What follows is a table of 10 crystals that contain iodine. For each, the refractive index and longitudinal speed of sound come from calculations with PBE, carried out in VASP.

\begin{tabular}{lrrr}
\hline
crystal & structure & long-wavelength refractive index & longitudinal speed of sound (km/s) \\
\hline
NaI & rock salt & 1.823 & 2.74 \\
CsI & CsCl type & 1.787 & 2.01 \\
BaI2 & fluorite & 1.942 & 2.52 \\
CsRb3I2Br2 & I4/mmm & 1.605 & 2.25 \\
CaMgAsI & Pmm2 & 2.313 & 3.17 \\
Na3LiI4 & P-43m & 1.646 & 2.28 \\
RbKIBr & P4/mmm & 1.616 & 2.50 \\
CsNaI2 & P-3m1 & 1.748 & 2.18 \\
LiI & rock salt & 2.026 & 2.99 \\
Li4I3Cl & Pm-3m & 1.950 & 3.26 \\
\hline
\end{tabular}

The refractive index and the longitudinal speed of sound are broadly linked, in that crystals with a higher refractive index mostly show a higher longitudinal speed of sound. Compare CsI and RbKIBr: the refractive index is higher for CsI (1.787, against 1.616), while the longitudinal speed of sound is lower (2.01 km/s, against 2.50 km/s). No crystal here exceeds CaMgAsI in refractive index, which reaches 2.313, and none falls below CsRb3I2Br2, at 1.605. Although BaI2 and Li4I3Cl share almost the same refractive index, 1.942 and 1.950, the longitudinal speed of sound of BaI2 is 2.52 km/s and that of Li4I3Cl is 3.26 km/s. The 3 crystals that contain caesium have a mean refractive index of 1.713, while the rest average 1.902.